For 10 crystals of four elements, the table gives band gap, effective hole mass and effective electron mass. Everything in it was computed with WC in SIESTA. For the geometries, I used structures that had already been relaxed with LDA, a different method.

| crystal | structure | band gap (eV) | hole mass (mₑ) | electron mass (mₑ) |
|---|---|---|---|---|
| LaYH6O6 | P-6 | 3.9 | 0.965 | 0.54 |
| Cs2Tl2Br3F3 | R3m | 1.9 | 1.322 | 0.49 |
| AlGa2InS6 | R3 | 1.1 | 0.599 | 0.12 |
| MgZn3CdS5 | R3m | 1.9 | 0.551 | 0.18 |
| ScAlGa2S6 | R3 | 0.9 | 0.957 | 0.37 |
| GaIn5As2P4 | Pm | 0.4 | 0.091 | 0.04 |
| LuAlGa2S6 | R3 | 1.0 | 1.051 | 0.37 |
| Cs2In2Br3F3 | R3m | 2.4 | 1.259 | 0.59 |
| Zn3Cd2Se2S3 | R3m | 1.4 | 0.336 | 0.13 |
| GaIn5As3P3 | Pm | 0.3 | 0.070 | 0.03 |

Cs2In2Br3F3 has the largest effective electron mass in the table (0.59 mₑ), and GaIn5As3P3 has the smallest effective electron mass (0.03 mₑ). There is a general tendency for the effective electron mass to be larger where the effective hole mass is larger, with some exceptions. It doesn't hold for Cs2Tl2Br3F3 and LaYH6O6. With 1.322 mₑ against 0.965 mₑ, Cs2Tl2Br3F3 has the larger effective hole mass of the two, yet its effective electron mass (0.49 mₑ) is smaller than that of LaYH6O6 (0.54 mₑ). Taking the 5 crystals that contain gallium as one group, their mean effective electron mass is 0.19 mₑ, while the other crystals average 0.39 mₑ.

Keep in mind that WC tends to give band gaps smaller than the measured values. Whether each of these crystals can actually be made isn't something these calculations reveal, and some of them exist only on paper.